For each of 11 films with (100) faces that contain tellurium, the mean nearest-neighbour distance and surface energy were calculated with PET-OMat-S in UPET and entered in the table below.

| crystal | crystal structure | film | mean nearest-neighbour distance (Å) | surface energy (J/m²) |
|---|---|---|---|---|
| Hg5Te3Se2(100) | Imm2 | 4.6 Å | 2.6895 | 0.07 |
| Cd2SnTe3(100) | I4/mmm | 4.4 Å | 2.8706 | 0.11 |
| Cd5Te2S3(100) | I-4m2 | 8.8 Å | 2.6101 | 0.24 |
| CrGeTe2(100) | Pnnm | 6.8 Å | 2.7464 | 0.25 |
| Zn4CdTe4Se(100) | Imm2 | 6.4 Å | 2.5813 | 0.25 |
| BaHfTe3(100) | Pnma | 8.0 Å | 2.9108 | 0.26 |
| Cu2SnTe3(100) | Imm2 | 6.5 Å | 2.5876 | 0.30 |
| Cd2TeSe(100) | P4/nmm | 6.3 Å | 2.7641 | 0.38 |
| IrTe2(100) | C2/m | 10.1 Å | 2.6076 | 0.52 |
| Sc5GeTe4(100) | I4/m | 13.7 Å | 2.7651 | 0.66 |
| RhTe2(100) | Pnnm | 5.4 Å | 2.5650 | 0.84 |

As far as this table goes, the surface energy does not follow the mean nearest-neighbour distance in any clear way. The surface energy ranges from 0.07 J/m² for Hg5Te3Se2(100) to 0.84 J/m² for RhTe2(100).